Table 1 lists the mean nearest-neighbour distance, density and band gap of 12 crystals of space group P-3m1 that contain bismuth, calculated at the r2SCAN level with VASP. Unlike the other columns, the mean atomic mass is obtained from the formula rather than from the calculations.

\begin{tabular}{lrrrr}
\hline
crystal & mean nearest-neighbour distance (Å) & mean atomic mass (u) & density (g/cm³) & band gap (eV) \\
\hline
AgPtBi2 & 2.854 & 180.23 & 12.18 & 0.0 \\
Bi2SbSe3 & 3.025 & 129.44 & 7.87 & 0.0 \\
Sr2CaBi2 & 3.357 & 126.66 & 5.41 & 0.5 \\
BaMg2Bi2 & 3.078 & 120.78 & 5.87 & 1.1 \\
Ni2SnBi & 2.589 & 111.27 & 10.23 & 0.0 \\
ScAu2BiO4 & 2.089 & 88.98 & 9.25 & 1.5 \\
Nb2BiSbS4 & 2.567 & 80.60 & 6.20 & 0.0 \\
LaBiO3 & 2.398 & 79.18 & 8.28 & 2.8 \\
Ba3SrBi2O9 & 2.286 & 70.77 & 7.04 & 0.6 \\
YBiO3 & 2.331 & 69.18 & 7.93 & 2.5 \\
ScBiO3 & 2.232 & 60.39 & 7.56 & 2.2 \\
La2Al3BiO9 & 2.041 & 47.45 & 7.32 & 3.5 \\
\hline
\end{tabular}

With few exceptions, the mean atomic mass is lower where the band gap is larger. One departure from this trend involves BaMg2Bi2 and Nb2BiSbS4: although the band gap of BaMg2Bi2 is larger (1.1 eV versus 0.0 eV), its mean atomic mass, 120.78 u, is higher than that of Nb2BiSbS4, 80.60 u. A steady rise of the band gap is seen when one element is replaced by the next heavier one of its group: ScBiO3 2.2 eV, YBiO3 2.5 eV, LaBiO3 2.8 eV. For the 6 entries that contain oxygen, the mean band gap is 2.2 eV, against 0.3 eV for the others.

Calculations of this kind do not show whether all of these crystals can be made, and some of them exist only on paper.